Here are 7 crystals of space group Pm-3m that contain nitrogen together with their shear modulus and mean nearest-neighbour distance. These values are calculated, not measured: the method is r2SCAN, and the program is the unnamed code.

```
crystal  shear modulus (GPa)  mean nearest-neighbour distance (Å)
Y3ZnN                   65.3                               2.5795
V4N3O                  124.2                               2.0569
Nb4CN3                 172.6                               2.2143
ZrV3N4                 173.4                               2.1288
Al3InN4                176.9                               2.1245
Hf4CN3                 182.1                               2.2768
Hf4C3N                 205.6                               2.3058
```

If we sort by mean nearest-neighbour distance, Y3ZnN comes out on top with 2.5795 Å and V4N3O ends up last with 2.0569 Å. In this set of crystals, knowing the mean nearest-neighbour distance tells us little about the shear modulus.